The table below collects the calculated volume per atom and band gap of 12 crystals that contain indium, obtained with LDA in CP2K 2026.2. Unlike the other columns, the mean atomic mass comes from the formula, not from the calculations.

| crystal | structure | mean atomic mass (u) | volume per atom (Å³) | band gap (eV) |
|---|---|---|---|---|
| Sc2Al2InN5 | C2/m | 32.9 | 10.11 | 1.08 |
| Sc2InN3 | Pmmm | 41.1 | 11.41 | 0.55 |
| ScAl2InN4 | P-42m | 33.7 | 12.20 | 2.51 |
| AlIn2N3 | P3m1 | 49.8 | 13.54 | 0.44 |
| Ga3In3As2N4 | P3m1 | 63.3 | 16.57 | 0.00 |
| Al3InAs4 | P-43m | 61.9 | 23.51 | 1.40 |
| Ga3In2As5 | R3m | 81.3 | 24.37 | 0.00 |
| GaInSb2 | C222 | 107.0 | 24.46 | 0.00 |
| Al2GaInSbAs3 | Pm | 73.1 | 25.01 | 0.00 |
| Al5InSb2As4 | Pm | 66.1 | 25.08 | 0.70 |
| InAgSe2 | P-4m2 | 95.2 | 26.67 | 0.00 |
| In4BiSb3 | Pmm2 | 129.2 | 34.42 | 0.00 |

At the top of the range in volume per atom stands In4BiSb3 with 34.42 Å³, while Sc2Al2InN5, with 10.11 Å³, sits at the bottom. In general, a higher mean atomic mass goes together with a larger volume per atom, though not in every case. An exception appears with Ga3In2As5 and Al5InSb2As4. Although Ga3In2As5 has the higher mean atomic mass (81.3 u against 66.1 u), its volume per atom of 24.37 Å³ is smaller than the 25.08 Å³ of Al5InSb2As4. The 5 crystals that contain nitrogen have a mean volume per atom of 12.77 Å³, the others one of 26.22 Å³.